Outward shift of the neighbours, defect formation energy and maximum shift of a host atom of point defects in crystals that contain antimony

The table below lists the outward shift of the neighbours, defect formation energy and maximum shift of a host atom of 8 point defects in crystals that contain antimony, calculated with PET-OMat-S in UPET 0.3.1.

```
crystal      crystal structure                                                                  defect  mean outward shift of neighbours (Å)  defect formation energy (eV)  max. shift of a host atom (Å)
Sb2S3                        –                 Sb-on-S antisite (3-fold site), sheet, cell of 30 atoms                                -0.063                           1.0                           0.19
Ga2In2SbAs3                 Pm                      As-on-Ga antisite (next to 4 As), cell of 32 atoms                                 0.110                           1.5                           0.16
AlSb                  wurtzite  Al vacancy, +0.8% biaxial strain in the (0001) plane, cell of 35 atoms                                -0.242                           2.5                           0.25
Ca4In4SbAs3                R3m                                            As vacancy, cell of 23 atoms                                 0.261                           2.3                           0.45
Al6SbAs5                  P3m1                              As vacancy (site 2 of 5), cell of 35 atoms                                -0.324                           3.5                           0.83
Ga3SbP2                  I-4m2                                             P vacancy, cell of 29 atoms                                -0.319                           2.9                           0.68
In4SbAsP2                 Amm2                                     In-on-Sb antisite, cell of 32 atoms                                 0.006                           1.3                           0.43
GaInSb2                     Cm                                     Sb-on-In antisite, cell of 36 atoms                                -0.005                           0.4                           0.11
```

Of the crystals in the table, the As vacancy in Al6SbAs5 has the highest defect formation energy (3.5 eV) and the Sb-on-In antisite in GaInSb2 the lowest defect formation energy (0.4 eV). Crystals with a higher defect formation energy tend to have a larger maximum shift of a host atom as well, although the trend is not perfect. Compare the As-on-Ga antisite in Ga2In2SbAs3 with the Sb-on-S antisite in Sb2S3: the As-on-Ga antisite in Ga2In2SbAs3 has the higher defect formation energy (1.5 eV against 1.0 eV) but the smaller maximum shift of a host atom (0.16 Å against 0.19 Å). The mean defect formation energy is 1.4 eV among the 4 crystals that contain indium and 2.5 eV among the remainder.

The defects considered here carry no charge. Their energies are given for atoms exchanged with the pure elements.